Work function and surface energy of films with (010) faces

This file holds work function and surface energy for 18 films with (010) faces. The values come from PBE calculations run in VASP.

| crystal | crystal structure | film | work function (eV) | surface energy (J/m²) |
|---|---|---|---|---|
| MoSiGe(010) | P2_1/m | 6.8 Å | 4.56 | 1.92 |
| NbAs2(010) | C2/m | 5.1 Å | 4.40 | 1.57 |
| NiPd2IrGe2(010) | P2_1/m | 3.8 Å | 4.80 | 1.39 |
| TiPtSi(010) | Pnma | 3.8 Å | 4.43 | 2.06 |
| AlGa2SbAs2(010) | Imm2 | 6.3 Å | 4.77 | 0.56 |
| Ga3SbP2(010) | Imm2 | 6.1 Å | 4.68 | 0.72 |
| Ca2AgSi(010) | Amm2 | 3.9 Å | 2.38 | 0.65 |
| Na2CuO2(010) | Immm | 4.5 Å | 2.77 | 0.57 |
| GaPd2(010) | Pnma | 6.2 Å | 4.65 | 1.33 |
| AlNi2As(010) | Pmc2_1 | 5.7 Å | 4.60 | 0.85 |
| Al2NiCu(010) | Cm | 8.7 Å | 4.37 | 1.67 |
| GaAlSb2(010) | Cm | 8.2 Å | 4.39 | 0.37 |
| TiVSi4(010) | Amm2 | 3.5 Å | 4.55 | 2.01 |
| TiTaSi4(010) | Amm2 | 3.6 Å | 4.67 | 1.97 |
| W5Mo(010) | Cmmm | 4.5 Å | 4.53 | 3.02 |
| WMoSi4(010) | P2_1/m | 9.1 Å | 4.29 | 2.21 |
| NiPdSi2(010) | P2_1/m | 6.8 Å | 4.62 | 1.51 |
| NiPtSn2(010) | Pnnm | 10.6 Å | 4.31 | 0.94 |

The surface energy does not follow the work function in any clear way in these data. Of the crystals listed, 3 contain molybdenum. On average their surface energy is 2.38 J/m². The other crystals average 1.21 J/m². Among these crystals, the surface energy of W5Mo(010) is highest, at 3.02 J/m². The surface energy of GaAlSb2(010) is lowest, at 0.37 J/m². The work function is almost equal for W5Mo(010) and NiPdSi2(010), at 4.53 eV and 4.62 eV. The surface energy is not: 3.02 J/m² for W5Mo(010), 1.51 J/m² for NiPdSi2(010).